The 6 films with (110) faces that contain chlorine in the following table are characterised by their ionisation energy, minimum direct gap and electron affinity, each value being the result of a calculation with r2SCAN in VASP. The geometries on which these values rest were obtained earlier by relaxation with PBE.

| crystal | crystal structure | film | ionisation energy (eV) | minimum direct gap (eV) | electron affinity (eV) |
|---|---|---|---|---|---|
| NaCl(110) | rock salt | 18.1 Å | 6.58 | 5.14 | 1.4 |
| BaCl2(110) | fluorite | 10.3 Å | 6.56 | 5.54 | 1.0 |
| CsRbClF(110) | P4mm | 9.5 Å | 5.95 | 5.22 | 0.7 |
| AgCl(110) | rock salt | 11.9 Å | 5.94 | 1.53 | 4.4 |
| KCl(110) | CsCl type | 16.3 Å | 5.85 | 5.06 | 0.8 |
| Rb2BrCl(110) | P4/mmm | 8.7 Å | 5.62 | 4.59 | 1.0 |

- The minimum direct gaps range from 1.53 eV for AgCl(110) up to 5.54 eV for BaCl2(110).
- Comparing the minimum direct gap with the ionisation energy, one finds that the two mostly rise together, a larger minimum direct gap going with a higher ionisation energy in most of the table.
- The tendency does not hold everywhere. Compared with NaCl(110), BaCl2(110) has the larger minimum direct gap (5.54 eV against 5.14 eV) but an ionisation energy that is lower, 6.56 eV against 6.58 eV.